The following table contains density and volume per atom for 12 crystals of space group P-4m2. The values were calculated with the unnamed code at the r2SCAN level. The mean atomic mass given in the table is derived from the formula, not from the calculations.

```
crystal     mean atomic mass (u)  density (g/cm³)  volume per atom (Å³)
SiC3                          16            3.329                   8.0
GeSiC2                        31            4.667                  11.1
HfSn3O8                       55            8.081                  11.3
Ti3C2F                        31            4.473                  11.5
NbSiC2                        36            4.864                  12.4
BiSbO4                        66            8.543                  12.8
Ni3Cu3Sb2                     76            9.483                  13.4
GaInN2                        53            6.599                  13.4
Nb5VAs2                       83            8.493                  16.3
Ti2PdPtGe2                    90            8.628                  17.4
HfTiS4                        59            5.055                  19.4
La2CdNiSb4                   117            7.420                  26.2
```

The mean atomic mass is mostly higher where the volume per atom is larger. An exception is formed by NbSiC2 and HfSn3O8: the volume per atom of NbSiC2 (12.4 Å³) is larger than that of HfSn3O8 (11.3 Å³), yet its mean atomic mass (36 u) is lower than that of HfSn3O8 (55 u).

Also inconsistent with the tendency are the values for HfTiS4 and Ni3Cu3Sb2. The mean atomic mass of HfTiS4 is lower (59 u against 76 u), even though HfTiS4 has the larger volume per atom (19.4 Å³ against 13.4 Å³). When the 4 crystals that contain carbon are taken separately, their mean volume per atom is 10.8 Å³, against 16.3 Å³ for all others.